## Calculated minimum direct gaps of crystals of two elements

Calculations with LDA in GPAW 26.7.0 were carried out for 15 crystals of two elements. The table gives the resulting minimum direct gaps. Prior to these calculations, all structures were relaxed with HSE06+D3. The column for mean atomic mass is computed from the formula of each crystal and is independent of the method used.

```
crystal,structure,mean atomic mass (u),minimum direct gap (eV)
GeCl3,R-3,44.7,3.380
HgBr,I4/mmm,140.2,2.660
HgF,I4/mmm,109.8,2.566
H3C5,P2_1/c,7.9,2.520
Se2C,P4_2/mnm,56.7,2.514
WS2,P6_3/mmc,82.7,1.836
MoS2,R3m,53.4,1.784
MoSe2,R3m,84.6,1.552
GaS,R-3m,50.9,1.440
Al2Se5,C2/m,64.1,1.429
Sb2S3,Pnma,67.9,1.294
ZrS3,P2_1/m,46.9,0.995
GaSe,R-3m,74.3,0.661
InS,R-3m,73.4,0.632
InSe,R3m,96.9,0.226
```

Of the crystals in the table, GeCl3 has the largest minimum direct gap at 3.380 eV, and InSe the smallest at 0.226 eV. In this table, the mean atomic mass shows no clear dependence on the minimum direct gap. Although the minimum direct gap is almost identical for HgF (2.566 eV) and H3C5 (2.520 eV), the mean atomic mass is 109.8 u for the former and 7.9 u for the latter.